For 8 films that contain niobium we calculated the work function and surface energy with LDA in VASP. The values are set out in the following table.

<table>
<tr><th>crystal</th><th>crystal structure</th><th>film</th><th>work function (eV)</th><th>surface energy (J/m²)</th></tr>
<tr><td>TaNbSb2(100)</td><td>Imm2</td><td>3.7 Å</td><td>5.0</td><td>1.6</td></tr>
<tr><td>Ta2NbCN2(010)</td><td>Amm2</td><td>9.1 Å</td><td>4.7</td><td>3.8</td></tr>
<tr><td>NbAs2(100)</td><td>C2/m</td><td>12.1 Å</td><td>4.9</td><td>1.8</td></tr>
<tr><td>TiTaNbC3(11-20)</td><td>P3m1</td><td>9.3 Å</td><td>4.2</td><td>3.9</td></tr>
<tr><td>HfNbCN(11-20)</td><td>R3m</td><td>9.4 Å</td><td>3.6</td><td>3.3</td></tr>
<tr><td>NbMoAs2(100)</td><td>Imm2</td><td>8.3 Å</td><td>4.6</td><td>2.3</td></tr>
<tr><td>ScNbCo2Sb2(11-20)</td><td>R3m</td><td>6.3 Å</td><td>4.4</td><td>2.1</td></tr>
<tr><td>TiNbO4(100)</td><td>Cmmm</td><td>9.9 Å</td><td>5.0</td><td>1.2</td></tr>
</table>

The highest surface energy belongs to TiTaNbC3(11-20) (3.9 J/m²) and the lowest to TiNbO4(100) (1.2 J/m²). On the whole, crystals with a higher surface energy have a smaller work function.

Ta2NbCN2(010) and ScNbCo2Sb2(11-20) are an exception: the surface energy of Ta2NbCN2(010) is higher (3.8 J/m² against 2.1 J/m²), but its work function of 4.7 eV is larger than that of ScNbCo2Sb2(11-20) (4.4 eV). Splitting the table, the 3 crystals that contain carbon give a mean surface energy of 3.7 J/m² and the others 1.8 J/m².